**Minimum direct gaps of crystals of space group Cm**

Calculated values only: minimum direct gaps of 17 crystals of space group Cm, obtained with VASP 6.6.1 at the r2SCAN+rVV10 level. Relaxation of the structures was done separately, with r2SCAN+D3(BJ), before the runs listed here. Unlike the other columns, the mean atomic mass needs no calculation, only the formula.

```json
[
  {"crystal": "In4Bi2Te8Se", "mean atomic mass (u)": 131.80, "minimum direct gap (eV)": 0.448},
  {"crystal": "BiSb5Te9", "mean atomic mass (u)": 131.08, "minimum direct gap (eV)": 0.329},
  {"crystal": "InSb3Te6", "mean atomic mass (u)": 124.57, "minimum direct gap (eV)": 0.695},
  {"crystal": "Bi2As4Te8Se", "mean atomic mass (u)": 121.16, "minimum direct gap (eV)": 0.488},
  {"crystal": "BiSb3Te2Se4", "mean atomic mass (u)": 114.53, "minimum direct gap (eV)": 0.668},
  {"crystal": "W2TeSe2S", "mean atomic mass (u)": 114.21, "minimum direct gap (eV)": 1.352},
  {"crystal": "Sb4TeSe5", "mean atomic mass (u)": 100.95, "minimum direct gap (eV)": 0.280},
  {"crystal": "WSeS", "mean atomic mass (u)": 98.29, "minimum direct gap (eV)": 1.669},
  {"crystal": "W2Mo2Se3S5", "mean atomic mass (u)": 79.73, "minimum direct gap (eV)": 1.654},
  {"crystal": "Sc2Te2S", "mean atomic mass (u)": 75.43, "minimum direct gap (eV)": 0.317},
  {"crystal": "Sn2SeS3", "mean atomic mass (u)": 68.76, "minimum direct gap (eV)": 1.556},
  {"crystal": "Nb2SeS3Br4", "mean atomic mass (u)": 68.06, "minimum direct gap (eV)": 1.416},
  {"crystal": "Ga8Se5S3", "mean atomic mass (u)": 65.55, "minimum direct gap (eV)": 1.679},
  {"crystal": "Ga5InS6", "mean atomic mass (u)": 54.65, "minimum direct gap (eV)": 1.961},
  {"crystal": "InB4As2N3", "mean atomic mass (u)": 34.99, "minimum direct gap (eV)": 1.114},
  {"crystal": "GaB4As2N3", "mean atomic mass (u)": 30.48, "minimum direct gap (eV)": 1.753},
  {"crystal": "AlB4As2N3", "mean atomic mass (u)": 26.21, "minimum direct gap (eV)": 1.734}
]
```

The minimum direct gap ranges from 0.280 eV for Sb4TeSe5 to 1.961 eV for Ga5InS6. Broadly, where the mean atomic mass is higher, the minimum direct gap is smaller.

InSb3Te6 and Sc2Te2S go against this: InSb3Te6 has the higher mean atomic mass (124.57 u against 75.43 u), yet its minimum direct gap is larger, 0.695 eV against 0.317 eV. Compare BiSb3Te2Se4 and W2TeSe2S. Their mean atomic masses almost match (114.53 u, 114.21 u), while their minimum direct gaps differ clearly (0.668 eV, 1.352 eV).